**Elastic constant C44 and minimum optical phonon frequency for a set of crystals of space group I-42d**

For this exercise we took 19 crystals of space group I-42d and calculated their elastic constant C44 and minimum optical phonon frequency with PBEsol, using the unnamed code. The results are in the table.

```
crystal  C44 (GPa)  min. optical phonon at Γ (cm⁻¹)
BeGeN2         196                              256
ZnGeP2          66                               93
LiBS2           58                              153
ZnPbP2          45                               59
GaAlSb2         38                               56
Ga2GeTe         38                               54
InCuTe2         28                               48
AlGaBi2         28                               33
In2GeTe         25                               37
MgHgS2          25                               35
InAuTe2         23                               22
NaGaS2          22                               88
In2SnTe         21                               32
AgInTe2         20                               31
TlAgSe2         19                               27
LiAlTe2         19                               46
MgCdTe2         18                               39
ScCuTe2          9                               39
YCuTe2           6                               33
```

- When we sorted the crystals by minimum optical phonon frequency, the elastic constant C44 mostly rose along with it: where the minimum optical phonon frequency was higher, the elastic constant C44 was usually higher too.
- The trend breaks for ScCuTe2 and InAuTe2. Although the minimum optical phonon frequency of ScCuTe2 is higher (39 cm⁻¹, compared with 22 cm⁻¹ for InAuTe2), the elastic constant C44 of ScCuTe2 is lower (9 GPa, compared with 23 GPa).
- A second case that broke the pattern involved LiAlTe2 and AlGaBi2. For LiAlTe2 we obtained a minimum optical phonon frequency of 46 cm⁻¹ and an elastic constant C44 of 19 GPa, and for AlGaBi2 a minimum optical phonon frequency of 33 cm⁻¹ and an elastic constant C44 of 28 GPa. So LiAlTe2 had the higher minimum optical phonon frequency, but its elastic constant C44 was lower.
- Of all the crystals, BeGeN2 had the highest minimum optical phonon frequency (256 cm⁻¹), while InAuTe2 had the lowest (22 cm⁻¹).